# Crystals of space group P-31m: elastic constant C12 and lattice parameter c

For 21 crystals of space group P-31m the table gives elastic constant C12 and lattice parameter c. The numbers were calculated with PBEsol, run in VASP 6.6.1.

```
crystal    C12 (GPa)   c (Å)
Ta6CN2           203  4.9123
V6PN2            195  4.5591
Nb6C5N           184  5.3228
NiP2O6           175  4.3579
NiAs2O6          160  4.3869
CdP2O6           152  4.9149
NiSb2O6          149  4.3763
In2MoO6          147  4.4290
Al2MoO6          143  4.2597
Tl2MoO6          135  4.4962
LiGaPb2O6        127  4.7103
Ta2PbO6          126  5.2824
SnSb2O6          118  5.2170
CdBi2O6          117  4.7588
PbAs2O6          113  5.4773
SrAs2O6          110  5.4364
SrSb2O6          107  5.3785
SrPd2O6          106  5.3315
GaSiO3           102  6.0695
SrNi2O6          102  5.4180
CdPb2Cl6          34  5.9514
```

The elastic constant C12 spans from CdPb2Cl6, at 34 GPa, to Ta6CN2, at 203 GPa. Crystals with a larger lattice parameter c tend to have a lower elastic constant C12, though not in every case. Take Ta6CN2 and Al2MoO6: the lattice parameter c is larger for Ta6CN2 (4.9123 Å against 4.2597 Å), but the elastic constant C12 is higher (203 GPa against 143 GPa).